Minimum optical phonon frequency, band gap, volume per atom and maximum zone-centre phonon frequency without LO shift for a set of crystals that contain chlorine

Calculations with PBEsol, performed in VASP 6.6.1, yield the minimum optical phonon frequency, band gap, volume per atom and maximum zone-centre phonon frequency without LO shift of the 10 crystals that contain chlorine listed below.

```
crystal   structure  min. optical phonon at Γ (cm⁻¹)  band gap (eV)  volume per atom (Å³)  max. phonon at Γ, no LO shift (cm⁻¹)
Li3ClO        Pm-3m                              152          4.747                 11.34                                566.89
YCl3         P6_3/m                              105          3.985                 23.00                                267.85
Pt2NCl        P-4m2                              102          0.000                 15.02                                738.54
SrClF      P6_3/mmc                               73          5.402                 20.24                                313.48
MgCl2          Pnnm                               58          4.824                 21.27                                318.64
BaICl        P4/nmm                               51          3.441                 34.01                                189.07
Rb2SeCl6      Fm-3m                               38          2.442                 27.51                                284.01
MnInCl3         R3m                               22          0.760                 24.39                                238.37
CsTlICl        P4mm                               21          2.459                 44.29                                124.97
K6NCl3        Fm-3m                              -65          0.000                 35.21                                324.04
```

- The maximum zone-centre phonon frequency without LO shift ranges from 124.97 cm⁻¹ for CsTlICl to 738.54 cm⁻¹ for Pt2NCl.
- The volume per atom and the maximum zone-centre phonon frequency without LO shift tend to move in opposite directions across the table.
- The tendency does not hold for K6NCl3 and YCl3. With a volume per atom of 35.21 Å³, K6NCl3 exceeds YCl3 (23.00 Å³), but the maximum zone-centre phonon frequency without LO shift of K6NCl3, 324.04 cm⁻¹, is higher than that of YCl3, 267.85 cm⁻¹.

Negative values among the phonon frequencies in the table stand for imaginary frequencies, and these mark the structure as unstable in its present form.